This brief covers 8 crystals of three elements. Their band gap and effective hole mass were calculated with LDA, run in Quantum ESPRESSO 7.5. The geometries used were relaxed with PBE+D3(BJ) in advance. The mean atomic mass column follows directly from each formula and was not calculated.

\begin{tabular}{lrrr}
\hline
crystal & band gap (eV) & hole mass (mₑ) & mean atomic mass (u) \\
\hline
BiSbBr6 (C2) & 2.2 & 2.127 & 101.3 \\
ScAlO3 (R3m) & 2.6 & 1.140 & 24.0 \\
Sn3Se2S4 (Cm) & 0.7 & 1.083 & 71.4 \\
MoTeSe (P6\_3mc) & 0.5 & 1.018 & 100.8 \\
Mo4TeSe7 (Pm) & 0.6 & 1.010 & 88.7 \\
LiAuI4 (P2\_1/c) & 0.4 & 0.969 & 118.6 \\
MoSeS (R3m) & 0.6 & 0.760 & 69.0 \\
ZrPtS4 (P2/m) & 0.5 & 0.504 & 69.1 \\
\hline
\end{tabular}

The band gap and the effective hole mass broadly move together: crystals with a larger band gap generally have a larger effective hole mass. MoSeS and MoTeSe run against this: MoSeS has the larger band gap (0.6 eV against 0.5 eV), yet its effective hole mass is smaller, 0.760 mₑ against 1.018 mₑ.